For this exercise we take 14 crystals of space group P3m1 that contain phosphorus and tabulate their mean nearest-neighbour distance, elastic constant C33, elastic constant C11 and Young's modulus, values that were calculated with PBEsol using VASP.

```
crystal     mean nearest-neighbour distance (Å)  C33 (GPa)  C11 (GPa)  Young's modulus (GPa)
AlBP2                                      2.08        303      200.6                  175.8
AlGa2PN2                                   2.00        294      213.7                  163.2
AlGa3P4                                    2.36        185      158.3                  125.3
Al2GaP3                                    2.36        170      160.0                  121.8
Al4Ga2As5P                                 2.43        154      133.8                  102.9
AlInP2                                     2.41        153      128.4                   95.4
Al2GaAs2P                                  2.41        150      141.7                  108.2
Al2InAsP2                                  2.43        145      130.9                   96.6
GaIn5P6                                    2.49        140      115.5                   87.0
AlIn2P3                                    2.45        138      127.0                   92.2
Al3SbAsP                                   2.45        135      121.9                   92.5
MgZn2AsP                                   2.51        134      144.9                   98.0
In4AsP3                                    2.56        124      107.5                   78.2
GaIn5As3P3                                 2.54        124      104.2                   77.3
```

Of all the crystals in the table, In4AsP3 has the largest mean nearest-neighbour distance, 2.56 Å, and AlGa2PN2 the smallest, 2.00 Å. As a rule, though not without exceptions, a higher elastic constant C33 goes together with a smaller mean nearest-neighbour distance in this table. A case that runs against it is Al4Ga2As5P, whose elastic constant C33 of 154 GPa exceeds the 150 GPa of Al2GaAs2P, while its mean nearest-neighbour distance of 2.43 Å is larger than the value for Al2GaAs2P, 2.41 Å.